Here are minimum direct gaps for 9 crystals of three elements. None of these are measured. They were calculated with PBE0 in VASP. The crystal structures were relaxed beforehand with PBE. Mean atomic mass comes from the formula alone. No calculation is needed.

| crystal | structure | mean atomic mass (u) | minimum direct gap (eV) |
|---|---|---|---|
| Si3GeO8 | C2 | 24 | 7.335 |
| HfGeO4 | P2_1 | 53 | 6.601 |
| CdPbF4 | P4/mmm | 66 | 5.922 |
| ZrSi3O8 | C2/m | 25 | 5.574 |
| LuNbO4 | P-4m2 | 55 | 4.076 |
| SrMg2N2 | P-3m1 | 33 | 3.459 |
| GeSnN2 | P2_1/c | 55 | 2.974 |
| Cd2TeSe | P3m1 | 108 | 1.647 |
| AlIn4Sb5 | Imm2 | 110 | 0.915 |

The minimum direct gap ranges from 0.915 eV for AlIn4Sb5 to 7.335 eV for Si3GeO8. Crystals with a higher mean atomic mass mostly have a smaller minimum direct gap. Compare CdPbF4 with SrMg2N2. CdPbF4 has the higher mean atomic mass: 66 u against 33 u. Its minimum direct gap is larger, though: 5.922 eV against 3.459 eV. For the 4 crystals that contain oxygen, the mean minimum direct gap comes to 5.896 eV. For all other crystals, it comes to 2.983 eV.